# Density, mean nearest-neighbour distance and formation energy of crystals that contain silicon

I ran PBE calculations in VASP 6.6.1 for 10 crystals that contain silicon. The table gives their density, mean nearest-neighbour distance and formation energy. Unlike the other columns, the mean atomic mass is fixed by the formula.

```
crystal            density (g/cm³)  mean nearest-neighbour distance (Å)  formation energy (eV/atom)  mean atomic mass (u)
Si11Pb (P3m1)                  3.3                                 2.39                       0.140                 43.01
Si5Ge2Sn (Amm2)                3.7                                 2.42                       0.080                 50.55
CoNiSi4 (Pmmn)                 4.9                                 2.31                      -0.445                 38.33
ScCoSi (Fmmm)                  5.0                                 2.48                      -0.378                 43.99
TiCoSi2Ge2 (R3m)               5.4                                 2.40                      -0.277                 51.37
TiFePdSi2 (I-4m2)              6.2                                 2.42                      -0.465                 53.26
NiMoSi2 (Pmn2_1)               6.8                                 2.38                      -0.321                 52.70
CoNiSi (Pmn2_1)                7.5                                 2.32                      -0.498                 48.57
Ta2SiGe3 (Amm2)               10.5                                 2.75                      -0.214                101.31
ZrHfRe2Si2 (Pm)               12.1                                 2.59                      -0.776                116.38
```

- Crystals with a higher density mostly have a higher mean atomic mass as well. It is a tendency, not a strict rule.
- Against this, ScCoSi has a higher density than Si5Ge2Sn (5.0 g/cm³ against 3.7 g/cm³). Its mean atomic mass, 43.99 u, is lower than that of Si5Ge2Sn, 50.55 u.
- Si5Ge2Sn has the heavier atoms on average. It still comes out less dense than ScCoSi. That is because its atoms take up more room: 22.913 Å³ for Si5Ge2Sn, 14.677 Å³ for ScCoSi. With density being mean atomic mass over volume per atom, the volume difference carries it.
- A further case is CoNiSi next to TiCoSi2Ge2. The density is 7.5 g/cm³ for CoNiSi and 5.4 g/cm³ for TiCoSi2Ge2, which makes it higher for CoNiSi. The mean atomic mass of CoNiSi, at 48.57 u, is still lower than that of TiCoSi2Ge2, at 51.37 u.
- You might expect TiCoSi2Ge2 to be denser, given its heavier atoms. It is not. Its volume per atom is 15.657 Å³, while that of CoNiSi is 10.810 Å³. Density is mass over that volume, and the larger volume wins out.
- ZrHfRe2Si2 comes out with the highest density, 12.1 g/cm³. At the other end is Si11Pb, with 3.3 g/cm³.